The following values of ionisation energy, electron affinity and band gap were obtained from PBEsol calculations in VASP for 7 films with (10-10) faces.

| crystal | crystal structure | film | ionisation energy (eV) | electron affinity (eV) | band gap (eV) |
|---|---|---|---|---|---|
| Ga4InN5(10-10) | – | 14 Å, In at the surface | 4.8 | 4.27 | 0.5 |
| LaScO3(10-10) | P6_3/mmc | 12.9 Å | 5.3 | 2.42 | 2.9 |
| MgO(10-10) | wurtzite | 5.7 Å | 5.6 | 2.66 | 3.0 |
| HgTe(10-10) | P3_121 | 6.5 Å | 4.8 | 4.43 | 0.4 |
| SnC(10-10) | P6_3mc | 6.2 Å, H-capped | 4.6 | 2.49 | 2.1 |
| SiC(10-10) | wurtzite | 10.7 Å, H-capped | 4.9 | 2.36 | 2.6 |
| ZnTe(10-10) | P6_3mc | 7.4 Å | 5.2 | 3.75 | 1.4 |

The ionisation energy ranges from 4.6 eV for SnC(10-10) to 5.6 eV for MgO(10-10). The table shows a tendency for the ionisation energy to be higher in crystals whose band gap is larger. An exception is found in SnC(10-10) and Ga4InN5(10-10): although the band gap of SnC(10-10) is larger (2.1 eV against 0.5 eV), its ionisation energy is lower than that of Ga4InN5(10-10) (4.6 eV against 4.8 eV).